A look at density and mean nearest-neighbour distance in crystals of space group Cm

What follows are the calculated density and mean nearest-neighbour distance of 9 crystals of space group Cm. The method was PBEsol, and the program was the unnamed code. The mean atomic mass needs no simulation. Each formula determines it.

| crystal | density (g/cm³) | mean atomic mass (u) | mean nearest-neighbour distance (Å) |
|---|---|---|---|
| B6SbN5 | 4.44 | 21 | 1.61 |
| ZrV3Si8 | 4.77 | 39 | 2.47 |
| Ge2TeS | 5.55 | 76 | 2.59 |
| HfTi2O5 | 6.36 | 44 | 1.97 |
| AlGa2Cd3Bi3Te3 | 6.36 | 126 | 2.72 |
| Gd3GaO6 | 7.14 | 64 | 2.07 |
| Hg5Se2S3 | 7.82 | 126 | 2.56 |
| CuAgRh2 | 11.28 | 94 | 2.56 |
| TiW2CN2 | 12.75 | 76 | 2.14 |

As a rule, the mean nearest-neighbour distance is larger where the mean atomic mass is higher. Compare Gd3GaO6 with ZrV3Si8. The mean atomic mass is 64 u for Gd3GaO6 and 39 u for ZrV3Si8. The mean nearest-neighbour distance is 2.07 Å for Gd3GaO6 and 2.47 Å for ZrV3Si8. So Gd3GaO6 has the higher mean atomic mass but the smaller mean nearest-neighbour distance. Of all the crystals here, AlGa2Cd3Bi3Te3 has the largest mean nearest-neighbour distance, at 2.72 Å. B6SbN5 has the smallest, at 1.61 Å.